# Crystals with the rock-salt structure, calculated shear modulus, Poisson's ratio, volume per atom and Debye temperature

VASP 6.6.1 calculations with PW91 give the shear modulus, Poisson's ratio, volume per atom and Debye temperature listed here for 8 crystals with the rock-salt structure.

```
crystal  shear modulus (GPa)  Poisson's ratio  volume per atom (Å³)  elastic Debye temperature (K)
GeSe                   44.44            0.200                  22.8                          328.8
GeS                    48.43            0.202                  20.1                          404.7
InN                    93.36            0.257                  13.0                          474.2
ZrN                   150.59            0.250                  12.2                          658.0
ScN                   156.82            0.191                  11.5                          883.0
VN                    162.00            0.283                   8.8                          826.1
SiC                   191.19            0.187                   8.4                         1120.8
AlN                   215.62            0.168                   8.4                         1176.1
```

The volume per atom and the shear modulus tend to move in opposite directions: a larger volume per atom mostly comes with a lower shear modulus.